Listed are 6 crystals of space group P-3m1 with their formation energy, volume per atom and effective electron mass, as calculated with PBEsol in VASP 6.6.1. Mean atomic mass is fixed by the formula and needs no calculation.

| crystal | formation energy (eV/atom) | mean atomic mass (u) | volume per atom (Å³) | electron mass (mₑ) |
|---|---|---|---|---|
| Cs2CdHgBr6 | -1.27 | 105.82 | 34.09 | 0.4 |
| KLiCu2Te2 | -0.55 | 71.39 | 22.51 | 0.2 |
| WMoTeO9 | -1.67 | 45.95 | 13.62 | 0.6 |
| Ba2SrZrTi2O9 | -3.31 | 46.22 | 12.97 | 0.6 |
| Mg2ZnN2 | -0.36 | 28.40 | 11.25 | 0.1 |
| ScAl2InO6 | -2.88 | 30.97 | 10.64 | 0.4 |

Formation energy and effective electron mass tend to move in opposite directions, a higher formation energy mostly going with a smaller effective electron mass. The tendency does not hold for WMoTeO9 and ScAl2InO6: the formation energy of WMoTeO9 is higher (-1.67 eV/atom against -2.88 eV/atom), while its effective electron mass is larger (0.6 mₑ against 0.4 mₑ).

Ba2SrZrTi2O9 has the lowest formation energy (-3.31 eV/atom), and Mg2ZnN2 the highest (-0.36 eV/atom). For the 3 crystals that contain oxygen, the mean formation energy is -2.62 eV/atom, against -0.73 eV/atom for the others.